Calculated surface energy relative to the bulk and H2, electron affinity and ionisation energy of films with (11-20) faces

This table holds calculated surface energy relative to the bulk and H2, electron affinity and ionisation energy for 8 films with (11-20) faces. The method was PBE, and the program was GPAW.

```
crystal,crystal structure,film,surface energy against bulk and H2 (J/m²),electron affinity (eV),ionisation energy (eV)
SiC(11-20),wurtzite,"6.2 Å, H-capped",-0.04,1.9,5.28
Si3Sn(11-20),R3m,"4.1 Å, H-capped",0.13,3.1,5.09
Si2Ge(11-20),P3m1,"3.9 Å, H-capped",0.18,2.9,5.07
SiSn(11-20),P3m1,"4.3 Å, H-capped",0.15,3.2,5.04
Si3Ge(11-20),R3m,"5.9 Å, H-capped",0.17,3.3,4.82
SiGe(11-20),P3m1,"6.0 Å, H-capped",0.21,3.2,4.75
Ge3Sn(11-20),R3m,"8.5 Å, H-capped",0.35,3.8,4.51
Ge(11-20),P6_3/mmc,"12.2 Å, H-capped",0.37,3.6,4.41
```

Top of the range in surface energy relative to the bulk and H2: Ge(11-20), 0.37 J/m². Bottom: SiC(11-20), −0.04 J/m². In most cases, where the ionisation energy is higher, the surface energy relative to the bulk and H2 is lower. Not all pairs follow the trend. Si2Ge(11-20) has a higher ionisation energy than SiSn(11-20) (5.07 eV vs. 5.04 eV). Its surface energy relative to the bulk and H2 is higher, though: 0.18 J/m² vs. 0.15 J/m². Among the 5 crystals that contain germanium, the mean surface energy relative to the bulk and H2 is 0.26 J/m². Among the others it is 0.08 J/m².